## Survey of electron affinity and ionisation energy in sheets that contain selenium

We ran optB88-vdW calculations in SIESTA 5.4.2 for 11 sheets that contain selenium. The table gives the resulting electron affinity and ionisation energy for each of them. Before these calculations, all structures had been relaxed with PBE+D3(BJ).

| crystal | form | electron affinity (eV) | ionisation energy (eV) |
|---|---|---|---|
| Pt2Se3S | single layer | 4.717 | 5.0 |
| WSeS | single layer | 4.017 | 5.8 |
| BiSbTeSe2 | 2 layers | 4.891 | 5.5 |
| WMoSe4 | 4 layers | 4.195 | 5.1 |
| BiSb3Te4Se2 | 2 layers | 4.415 | 4.9 |
| Sc2Te2Se | 2 layers | 5.168 | 5.2 |
| In2SeS | single layer | 4.574 | 6.3 |
| MoSeS | 2 layers | 4.267 | 5.4 |
| HfSn3Se8 | single layer | 5.926 | 6.2 |
| W2SeS3 | 2 layers | 4.351 | 5.7 |
| Ga2SeS | 2 layers | 3.944 | 5.8 |

The highest ionisation energy belongs to In2SeS and the lowest ionisation energy to BiSb3Te4Se2, with 6.3 eV and 4.9 eV respectively. We see no clear connection between the electron affinity and the ionisation energy across these crystals. Of all the crystals, 3 contain tellurium. Their mean ionisation energy is 5.2 eV, against 5.7 eV for the remaining ones.